Below are 6 single layers. For each, the table gives electron affinity and ionisation energy, calculated with PBEsol in GPAW.

```
crystal,electron affinity (eV),ionisation energy (eV)
MgPbO2,2.9,4.471
Al2PN,3.8,4.641
GeSb2Te4,4.2,4.867
NbI2O,4.4,5.228
CdSnAs2S6,4.7,5.711
Hf4SnSe10,5.4,5.613
```

- Crystals with a higher ionisation energy mostly have a larger electron affinity as well. The trend is not strict.
- CdSnAs2S6 goes against this. Its ionisation energy is higher than that of Hf4SnSe10, 5.711 eV against 5.613 eV. Yet its electron affinity is smaller: 4.7 eV against 5.4 eV.
- Compare the two ends. Hf4SnSe10 shows the largest electron affinity, 5.4 eV. MgPbO2 shows the smallest electron affinity, 2.9 eV.